Computed effective electron mass and bulk modulus of crystals that contain selenium

I ran PBEsol calculations in VASP for 14 crystals that contain selenium, and the table gives the effective electron mass and bulk modulus that came out of them.

\begin{tabular}{lrr}
\hline
crystal & electron mass (mₑ) & bulk modulus (GPa) \\
\hline
ZnCd2Te2Se (I-4m2) & 0.057 & 47.74 \\
ZnCdSe2 (Cm) & 0.073 & 57.41 \\
ZnSe (R3m) & 0.094 & 65.94 \\
Zn4TeSe2S (Pm) & 0.115 & 62.64 \\
Bi2SeO2 (I4/mmm) & 0.159 & 87.66 \\
NaAl2AgSe4 (I-4) & 0.167 & 46.66 \\
Ge2SnTe2Se (P3m1) & 0.183 & 44.80 \\
Mg2SeS (P3m1) & 0.223 & 52.68 \\
Mg6Se5S (P-62m) & 0.249 & 66.75 \\
Ba3SeS2 (P-3m1) & 0.416 & 44.39 \\
KPH2SeO3 (Cm) & 0.428 & 23.56 \\
MgScSe2I (P2/m) & 0.739 & 30.93 \\
TaCu3SeS3 (R3m) & 1.199 & 43.81 \\
Cs4TiSe4 (P-43m) & 1.632 & 13.43 \\
\hline
\end{tabular}

On the whole, the effective electron mass is smaller where the bulk modulus is higher, though not in every case. Mg6Se5S and ZnCd2Te2Se go against this: with 66.75 GPa against 47.74 GPa, Mg6Se5S has the higher bulk modulus, while its effective electron mass (0.249 mₑ) is larger than that of ZnCd2Te2Se (0.057 mₑ). Ba3SeS2 and TaCu3SeS3 have nearly the same bulk modulus, 44.39 GPa and 43.81 GPa, but clearly different effective electron masses: 0.416 mₑ and 1.199 mₑ.